## Table of work function and density of states near the Fermi level for films with (010) faces

The table lists work function and density of states near the Fermi level for 18 films with (010) faces. I calculated every value with r2SCAN+rVV10, running VASP. All structures had been relaxed beforehand with PBE.

<table>
<tr><th>crystal</th><th>crystal structure</th><th>film</th><th>work function (eV)</th><th>DOS within 0.2 eV of the Fermi level (states/eV per atom)</th></tr>
<tr><td>Hf2TiN3(010)</td><td>Immm</td><td>4.5 Å</td><td>2.8</td><td>0.547</td></tr>
<tr><td>TaW2CN2(010)</td><td>Amm2</td><td>17.6 Å</td><td>4.8</td><td>0.297</td></tr>
<tr><td>WSiGe(010)</td><td>Cmcm</td><td>12.1 Å</td><td>4.5</td><td>0.433</td></tr>
<tr><td>ZrTiSi4(010)</td><td>P2_1/m</td><td>7.3 Å</td><td>4.5</td><td>0.420</td></tr>
<tr><td>WMo(010)</td><td>Cmmm</td><td>4.5 Å</td><td>4.6</td><td>0.929</td></tr>
<tr><td>TiMo2(010)</td><td>Fmmm</td><td>4.6 Å</td><td>4.6</td><td>1.485</td></tr>
<tr><td>Ti2Al3Ir(010)</td><td>–</td><td>12 Å, Ir at the surface</td><td>4.3</td><td>0.697</td></tr>
<tr><td>Hf4CN(010)</td><td>Cmmm</td><td>11.4 Å</td><td>3.6</td><td>0.669</td></tr>
<tr><td>TiAlAs(010)</td><td>Fdd2</td><td>6.7 Å</td><td>4.0</td><td>0.812</td></tr>
<tr><td>NiPtGe2(010)</td><td>P2_1/m</td><td>3.6 Å</td><td>5.1</td><td>0.446</td></tr>
<tr><td>ZrP2(010)</td><td>Pnma</td><td>3.5 Å</td><td>4.6</td><td>0.331</td></tr>
<tr><td>TiIrSi2(010)</td><td>Pmc2_1</td><td>4.7 Å</td><td>4.9</td><td>0.626</td></tr>
<tr><td>TiAl2(010)</td><td>–</td><td>12 Å, Al at the surface</td><td>4.4</td><td>0.443</td></tr>
<tr><td>ZrTi5N6(010)</td><td>C2/m</td><td>13.7 Å</td><td>3.2</td><td>0.412</td></tr>
<tr><td>ZrHfH4(010)</td><td>C2/m</td><td>7.0 Å</td><td>3.0</td><td>0.329</td></tr>
<tr><td>TaVH(010)</td><td>Fdd2</td><td>6.8 Å</td><td>4.5</td><td>0.715</td></tr>
<tr><td>VW3Si8(010)</td><td>Immm</td><td>7.9 Å</td><td>4.6</td><td>0.585</td></tr>
<tr><td>TaNb2W2Mo(010)</td><td>–</td><td>9 Å, Ta at the surface</td><td>4.9</td><td>0.777</td></tr>
</table>

The largest work function belongs to NiPtGe2(010) (5.1 eV), while Hf2TiN3(010) has the smallest (2.8 eV). I can't see any clear relation between the density of states near the Fermi level and the work function in this table. Although ZrTiSi4(010) and ZrTi5N6(010) are nearly matched in density of states near the Fermi level (0.420 states/eV per atom and 0.412 states/eV per atom), their work function is quite different, 4.5 eV for ZrTiSi4(010) and 3.2 eV for ZrTi5N6(010).